Computed values: Drude plasma energy and product of resistivity and mean free path of elemental crystals

Below you will find 14 elemental crystals. Their Drude plasma energy and product of resistivity and mean free path were calculated with PBEsol, and Elk was the program used.

```
crystal,Drude plasma energy (eV),resistivity × mean free path (×10⁻¹⁶ Ω m²)
Ba (fcc),2.941,19.799
Ti (hcp),3.949,11.339
Ca (fcc),4.097,11.783
Na (hcp),6.042,13.902
Zr (fcc),6.899,5.657
Pd (fcc),7.470,4.076
Mg (hcp),7.743,9.380
W (bcc),7.832,7.874
V (bcc),8.427,3.375
Mo (bcc),8.864,5.846
Pt (fcc),8.896,3.428
Cu (fcc),9.075,6.521
Rh (fcc),10.209,3.239
Al (fcc),12.435,5.041
```

As a general pattern, the product of resistivity and mean free path tends to be smaller where the Drude plasma energy is higher. Some crystals may not follow it. Not every pair follows it. Compare Cu and Pd: the Drude plasma energy of Cu is 9.075 eV, that of Pd is 7.470 eV, but for the product of resistivity and mean free path we find 6.521 ×10⁻¹⁶ Ω m² for Cu and 4.076 ×10⁻¹⁶ Ω m² for Pd, so the product of resistivity and mean free path of Cu is larger. Another counterexample comes from W and Zr. If you look at the Drude plasma energy, W has the higher value (7.832 eV against 6.899 eV). Now look at the product of resistivity and mean free path. Here W has 7.874 ×10⁻¹⁶ Ω m² and Zr has 5.657 ×10⁻¹⁶ Ω m², so the product of resistivity and mean free path of W is larger than that of Zr. Looking down the column, Al has the highest Drude plasma energy in the table (12.435 eV), while Ba has the lowest (2.941 eV).